**Point defects in crystals that contain selenium: maximum atomic spin moment and gap between filled and empty levels**

Here we collect calculated maximum atomic spin moment and gap between filled and empty levels for 15 point defects in crystals that contain selenium. The calculations used HSEsol and were run in VASP 6.6.1. Structural relaxation was done beforehand with PBE.

```
crystal   crystal structure                                      defect  max. spin moment of an atom (μB)  gap between filled and empty levels (eV)
Na2SeO4                Fddd           Na interstitial, cell of 29 atoms                              0.30                                      1.99
LiInSe2              Pna2_1                In vacancy, cell of 31 atoms                              0.28                                      0.66
Al2TeSe                   –           Pb-doped, sheet, cell of 36 atoms                              0.12                                      0.47
SnSeS                    C2                  As-doped, cell of 24 atoms                              0.29                                      0.44
GaSe                      –  Ga-on-Se antisite, sheet, cell of 36 atoms                              0.17                                      0.21
Bi2Te2Se                  –  Bi-on-Se antisite, sheet, cell of 35 atoms                              0.29                                      0.18
Bi2Se3                    –         Bi vacancy, sheet, cell of 34 atoms                              0.23                                      0.16
Cs5AgSe3              P-62m  Cs vacancy (3-fold site), cell of 26 atoms                              0.07                                      0.16
PbSe              rock salt                Pb vacancy, cell of 31 atoms                              0.09                                      0.00
Sb2TeSe2                  –            I-doped, sheet, cell of 35 atoms                              0.03                                      0.00
RbLuSe2                R-3m                  Ba-doped, cell of 28 atoms                              0.10                                      0.00
Mg2SeS                 P3m1                   P-doped, cell of 32 atoms                              0.32                                      0.00
BiSbSe3                   –                               25% Mn, sheet                              4.19                                      0.00
MoSeS                     –                             14.3% Cl, sheet                              0.34                                      0.00
CdSe            zinc blende                  In-doped, cell of 32 atoms                              0.06                                      0.00
```

We see no clear trend connecting the gap between filled and empty levels to the maximum atomic spin moment here. Of the crystals in the table, 3 contain bismuth. Their mean maximum atomic spin moment is 1.57 μB, while the others average 0.18 μB. Looking at the maximum atomic spin moment column, the largest value is 4.19 μB for BiSbSe3 with 25% Mn and the smallest is 0.03 μB for I-doped Sb2TeSe2.